This memo reports the density of states near the Fermi level and change in volume per atom of 9 point defects in crystals that contain cobalt. All values were calculated with PBEsol using the unnamed code.

| crystal | crystal structure | defect | DOS within 0.4 eV of the Fermi level (states/eV per atom) | change in volume (%) |
|---|---|---|---|---|
| TaCo4Ir | F-43m | Fe-doped, cell of 24 atoms | 1.304 | 0.2 |
| Fe3Co5Pd2 | P3m1 | 11.1% Cu | 1.156 | 0.0 |
| Co5Ir5Ru2 | P3m1 | 25% Pt | 1.152 | 0.8 |
| Co | fcc | Pb-doped, cell of 27 atoms | 1.088 | 3.6 |
| CoPdSi | P-62m | As-doped, cell of 27 atoms | 0.802 | 0.8 |
| Co2Cu4Pt | R3m | 25% Ag, −3.6% biaxial strain in the (0001) plane | 0.745 | 3.7 |
| MnCoP | Pnma | 25% B | 0.687 | -4.6 |
| CoCu2Ag | P3m1 | 11.1% Fe | 0.681 | 0.2 |
| CoCuGe2 | Pmn2_1 | 12.5% Pd | 0.423 | 1.8 |

Within this set of crystals, the change in volume per atom shows no evident dependence on the density of states near the Fermi level.